**Band gap, density and lattice parameter a of crystals of space group P4/mmm that contain chlorine**

Below are 6 crystals of space group P4/mmm that contain chlorine. For each, the table gives band gap, density and lattice parameter a, calculated with LDA in SIESTA.

| crystal | band gap (eV) | density (g/cm³) | a (Å) |
|---|---|---|---|
| Mg2SnPCl3 | 0.000 | 3.242 | 5.37 |
| WClO2 | 0.000 | 6.217 | 3.76 |
| RbNaPb2Cl6 | 1.641 | 3.595 | 5.53 |
| Na2CaH2Cl2 | 2.214 | 1.773 | 4.08 |
| Li6BrClO2 | 4.622 | 2.744 | 3.85 |
| NaLiCl2 | 5.650 | 2.278 | 3.73 |

In most cases, the band gap is smaller when the density is higher. This is a tendency, not a law. RbNaPb2Cl6 goes against this. Its density is higher than that of Mg2SnPCl3, 3.595 g/cm³ against 3.242 g/cm³. Yet its band gap is larger: 1.641 eV against 0.000 eV.